# Films with (110) faces: computed electron affinity and minimum direct gap

The following table holds the electron affinity and minimum direct gap of 15 films with (110) faces. All values come from calculations with PBEsol in SIESTA. Before these calculations, we relax the crystal structures with PBE.

```
crystal        crystal structure    film  electron affinity (eV)  minimum direct gap (eV)
In2Ge2O7(110)               C2/m  16.0 Å                     5.9                    1.474
In2Si2O7(110)               C2/m  15.7 Å                     5.2                    2.115
RuOsAs4(110)                P2/m   5.3 Å                     4.4                    0.468
TlAs(110)            zinc blende   9.0 Å                     4.3                    0.319
MgGeP2(110)                I-42d   4.1 Å                     4.2                    1.371
GaAs(110)            zinc blende  16.3 Å                     4.1                    0.744
GaP(110)             zinc blende  15.6 Å                     4.1                    1.727
GaInN2(110)                I-42d   3.4 Å                     4.0                    1.940
Sc2Si2O7(110)               C2/m  10.3 Å                     3.1                    4.074
AlCuS2(110)                I-42d   3.8 Å                     3.1                    2.939
CsNaAu2(110)              P4/mmm   5.6 Å                     2.8                    0.745
ScN(110)               rock salt   9.6 Å                     2.8                    0.731
ScAlN2(110)               P4/mmm   8.7 Å                     2.3                    1.289
Ba3ZnP2S(110)             P4/mmm  13.2 Å                     2.2                    0.601
CsTlICl(110)                P4mm  14.1 Å                     1.9                    3.059
```

The largest value of the electron affinity belongs to In2Ge2O7(110) (5.9 eV) and the smallest to CsTlICl(110) (1.9 eV). We find no clear connection between the minimum direct gap and the electron affinity here. The 3 crystals that contain indium have a mean electron affinity of 5.0 eV, and the others have one of 3.3 eV.